Calculated distance to the site's neighbours and change in volume per atom of point defects in crystals that contain indium

For each of 8 point defects in crystals that contain indium, the table gives the distance to the site's neighbours and change in volume per atom as calculated with r2SCAN+D3(BJ) in GPAW 26.7.0.

| crystal | crystal structure | defect | mean distance to neighbours (Å) | change in volume (%) |
|---|---|---|---|---|
| GaInTeSe | R3m | 25% Pb | 2.8689 | 4.90 |
| In5SbAs4 | Cm | 20% Pb | 2.8018 | 4.77 |
| GaIn7N8 | P3m1 | 14.3% Pb | 2.2677 | 2.77 |
| GaInSe2 | P-3m1 | Pb-doped, cell of 32 atoms | 2.7706 | 1.21 |
| GaInS2 | P-6m2 | 25% P | 2.2939 | 0.95 |
| Al2InAs3 | C222 | Ge-doped, cell of 24 atoms | 2.5021 | 0.41 |
| Ga4In2SbAs5 | P3m1 | 20% Si | 2.4368 | −1.06 |
| CaIn2 | P6_3/mmc | 25% Ga, −2.4% biaxial strain in the (0001) plane | 2.9588 | −2.46 |

Of the crystals listed, CaIn2 with 25% Ga has the largest distance to the site's neighbours (2.9588 Å) and GaIn7N8 with 14.3% Pb the smallest distance to the site's neighbours (2.2677 Å). Judged from this table, distance to the site's neighbours and change in volume per atom are not related in any obvious manner.